Computed maximum atomic spin moment and formation energy for a set of crystals that contain arsenic

Listed below are the maximum atomic spin moment and formation energy of 9 crystals that contain arsenic, each of them calculated at the PBE level with GPAW.

```
crystal,structure,max. spin moment of an atom (μB),formation energy (eV/atom)
TiAl2GaSb2As2,P-4m2,0.695,-0.214
MgVAsP,P-3m1,0.818,-0.435
MgMn6Al2GaAs3,P-6m2,2.108,-0.174
Fe2Cu2SbAs,P4mm,2.314,0.004
LiCrAsCl,P3m1,2.884,-0.692
MnCuAs,P4/nmm,3.313,-0.050
MnCdAsI,P3m1,3.921,-0.055
Mn2NiAuAs2,R3m,3.934,-0.032
MnCdAsCl,R3m,4.044,-0.219
```

No clear relation between the formation energy and the maximum atomic spin moment emerges from these results. The 5 crystals that contain manganese have a mean formation energy of -0.106 eV/atom, while the remaining ones have a mean of -0.334 eV/atom. Of all the crystals listed, Fe2Cu2SbAs shows the highest formation energy (0.004 eV/atom), while the lowest formation energy belongs to LiCrAsCl (-0.692 eV/atom).